With the unnamed code, the electron affinity, mean nearest-neighbour distance, ionisation energy and net spin moment per atom were computed at the PBEsol level for 7 films that contain barium, which are collected in the following table.

| crystal | crystal structure | film | electron affinity (eV) | mean nearest-neighbour distance (Å) | ionisation energy (eV) | net moment per atom (μB) |
|---|---|---|---|---|---|---|
| BaY2NiO5(100) | Immm | 3.7 Å | 2.56 | 2.149 | 3.6 | 0.222 |
| Ba3IrO6(010) | C2/m | 6.0 Å | 3.07 | 2.108 | 3.3 | 0.298 |
| Ba2FeBiO6(110) | Fm-3m | 8.7 Å | 4.43 | 2.085 | 4.7 | 0.367 |
| Ba2CuP2O8(001) | C2/m | 6.6 Å | 4.51 | 1.734 | 5.0 | 0.077 |
| BaFe2Se3(001) | Pnma | 4.5 Å | 4.55 | 2.473 | 4.8 | 1.331 |
| Ba2CuP2Se2O6(001) | – | 13 Å, Se at the surface | 5.89 | 1.847 | 5.9 | 0.077 |
| Ba2CuP2S2O6(001) | – | 13 Å, S at the surface | 6.25 | 1.821 | 6.4 | 0.077 |

The 3 crystals that contain copper have a mean net spin moment per atom of 0.077 μB, the remaining ones a mean of 0.554 μB. The net spin moment per atom and the mean nearest-neighbour distance largely increase together: the larger the mean nearest-neighbour distance, the larger the net spin moment per atom in most cases. One deviation is found for BaY2NiO5(100) and Ba2FeBiO6(110). The mean nearest-neighbour distance is 2.149 Å for BaY2NiO5(100) and 2.085 Å for Ba2FeBiO6(110), while the net spin moment per atom is 0.222 μB and 0.367 μB, so the net spin moment per atom of BaY2NiO5(100) is smaller despite its larger mean nearest-neighbour distance.